**Density, volume per atom and band gap computed for crystals that contain cadmium**

The table listed the density, volume per atom and band gap of 13 crystals that contain cadmium, calculated with PBEsol+D3(BJ) in GPAW. The mean atomic mass listed for each crystal followed from its formula and was not computed.

```
crystal       structure  density (g/cm³)  volume per atom (Å³)  mean atomic mass (u)  band gap (eV)
CdHg3Te4          P-43m             7.67                  33.1                 153.1          0.000
Cd3HgTe4          P-43m             6.63                  32.8                 131.0          0.396
CdTe        zinc blende             6.10                  32.7                 120.0          0.781
ZnCdHgTe3          P3m1             6.83                  30.8                 126.9          0.244
Cd3Te2Se           P3m1             6.05                  30.7                 111.9          0.307
Cd3SnTeSe3         P3m1             5.63                  30.3                 102.6          0.563
CdSe        zinc blende             5.86                  27.1                  95.7          0.544
ZnCd3TeSe3         P3m1             5.88                  27.1                  95.9          0.580
Cd4Se3S           P-43m             5.67                  26.3                  89.8          0.642
ZnCd3Se4          P-43m             5.81                  25.7                  89.8          0.703
Cd4SeS3           P-43m             5.25                  24.7                  78.1          0.894
ZnCdSe2            P3m1             5.74                  24.3                  83.9          0.731
LiCd              Fd-3m             5.89                  16.8                  59.7          0.000
```

- The crystals with the higher density generally also had the higher mean atomic mass.
- The tendency did not hold for LiCd and Cd3SnTeSe3. With a higher density (5.89 g/cm³ against 5.63 g/cm³), LiCd nevertheless had the lower mean atomic mass of the two (59.7 u against 102.6 u).
- The lower density of Cd3SnTeSe3 compared with LiCd came from the larger volume per atom of Cd3SnTeSe3, 30.3 Å³ against 16.8 Å³. This outweighed its heavier atoms.
- No crystal in the table exceeded CdHg3Te4 in density, which came to 7.67 g/cm³, and none fell below Cd4SeS3, at 5.25 g/cm³.

The band gaps from PBEsol+D3(BJ) were likely to be smaller than measured ones, which is usual for this method.